For 15 crystals of space group P3m1 that contain copper, Debye temperature, elastic constant C12 and Young's modulus were calculated with PET-OMat-S using UPET. The results are listed below.

```json
[
  {"crystal": "InCuSn", "elastic Debye temperature (K)": 107.17, "C12 (GPa)": 44.66, "Young's modulus (GPa)": 17},
  {"crystal": "CuPd2Sn", "elastic Debye temperature (K)": 188.56, "C12 (GPa)": 89.41, "Young's modulus (GPa)": 56},
  {"crystal": "CoCu2AuSn4", "elastic Debye temperature (K)": 218.19, "C12 (GPa)": 71.29, "Young's modulus (GPa)": 76},
  {"crystal": "CdCuO2", "elastic Debye temperature (K)": 221.72, "C12 (GPa)": 84.59, "Young's modulus (GPa)": 44},
  {"crystal": "CdCu2O3", "elastic Debye temperature (K)": 225.56, "C12 (GPa)": 95.28, "Young's modulus (GPa)": 43},
  {"crystal": "CuAg", "elastic Debye temperature (K)": 241.86, "C12 (GPa)": 98.58, "Young's modulus (GPa)": 82},
  {"crystal": "ZnCd2CuO4", "elastic Debye temperature (K)": 250.73, "C12 (GPa)": 83.50, "Young's modulus (GPa)": 55},
  {"crystal": "ZnCuSeS", "elastic Debye temperature (K)": 257.58, "C12 (GPa)": 56.19, "Young's modulus (GPa)": 58},
  {"crystal": "InCo2Cu", "elastic Debye temperature (K)": 263.28, "C12 (GPa)": 101.42, "Young's modulus (GPa)": 86},
  {"crystal": "MnCuPt", "elastic Debye temperature (K)": 281.85, "C12 (GPa)": 71.27, "Young's modulus (GPa)": 136},
  {"crystal": "ZnCuS2", "elastic Debye temperature (K)": 290.95, "C12 (GPa)": 62.12, "Young's modulus (GPa)": 62},
  {"crystal": "Ni2CuIr3", "elastic Debye temperature (K)": 357.33, "C12 (GPa)": 175.14, "Young's modulus (GPa)": 269},
  {"crystal": "CoNi2Cu2Rh", "elastic Debye temperature (K)": 422.15, "C12 (GPa)": 130.32, "Young's modulus (GPa)": 208},
  {"crystal": "TiAl3Cu", "elastic Debye temperature (K)": 450.71, "C12 (GPa)": 56.44, "Young's modulus (GPa)": 118},
  {"crystal": "Co5Ni2Cu", "elastic Debye temperature (K)": 458.06, "C12 (GPa)": 127.43, "Young's modulus (GPa)": 218}
]
```

Of all entries, Co5Ni2Cu shows the highest Debye temperature and InCuSn the lowest: 458.06 K against 107.17 K. In most pairs of crystals, the one with the higher Young's modulus also has the higher Debye temperature. CoCu2AuSn4 and ZnCd2CuO4 run against this tendency. CoCu2AuSn4 has the higher Young's modulus, 76 GPa against 55 GPa, yet its Debye temperature is lower: 218.19 K against 250.73 K. Of the crystals, 3 contain nickel. Their Debye temperature averages 412.51 K, against 249.85 K for the remainder.